# Calculated outward shift of the neighbours and maximum gap near the Fermi level for point defects in crystals that contain oxygen

Using the unnamed code and r2SCAN+rVV10, the outward shift of the neighbours and maximum gap near the Fermi level were calculated for 7 point defects in crystals that contain oxygen. The results are tabulated below.

```
crystal     crystal structure                                     defect  mean outward shift of neighbours (Å)  max. gap near the Fermi level (eV)
ScAlGaInO6                 R3        Al-on-Sc antisite, cell of 40 atoms                                 −0.13                               3.772
NbVO5                      Cm         Nb-on-V antisite, cell of 28 atoms                                  0.10                               2.070
Li2VAlO4                 Pmmn               Li vacancy, cell of 31 atoms                                  0.08                               1.841
ScZn3GaO6                 R3m  O vacancy (site 3 of 6), cell of 32 atoms                                 −0.14                               1.222
WO3                    P6/mmm  O vacancy (site 2 of 2), cell of 23 atoms                                  0.10                               1.179
La2AlFeO6                 R-3        Fe-on-La antisite, cell of 40 atoms                                 −0.40                               1.106
Mg6NiO8                 Fm-3m  O vacancy (5-fold site), cell of 59 atoms                                  0.07                               0.598
```

The maximum gaps near the Fermi level and outward shifts of the neighbours listed here do not follow each other in any evident way.